Volume per atom, band gap, density and formation energy for a set of crystals that contain selenium

Here are 7 crystals that contain selenium with their volume per atom, band gap, density and formation energy, all calculated with r2SCAN+D3(BJ) in VASP 6.6.1.

```
crystal             volume per atom (Å³)  band gap (eV)  density (g/cm³)  formation energy (eV/atom)
In5SbTe7Se2 (P3m1)                  30.2            0.0              6.4                       -0.38
Sn4Te3SeS4 (Pm)                     28.5            0.0              5.2                       -0.18
Ga2Tl2TeSe3 (P3m1)                  29.0            0.0              6.5                       -0.36
GaTlTeSe (P-6m2)                    30.8            0.0              6.5                       -0.33
TiPtTe2Se2 (Pm)                     24.3            0.0              7.5                       -0.69
ZrHfTa2Se8 (P2/m)                   23.5            0.0              7.4                       -1.21
ZnSe (NiAs type)                    18.6            0.0              6.4                       -0.52
```

The density is highest for TiPtTe2Se2, at 7.5 g/cm³, and lowest for Sn4Te3SeS4, at 5.2 g/cm³. Crystals with a higher formation energy mostly have a lower density, though not without exception. Ga2Tl2TeSe3 and ZnSe go against this: Ga2Tl2TeSe3 has the higher formation energy (-0.36 eV/atom against -0.52 eV/atom), yet its density is higher, 6.5 g/cm³ against 6.4 g/cm³.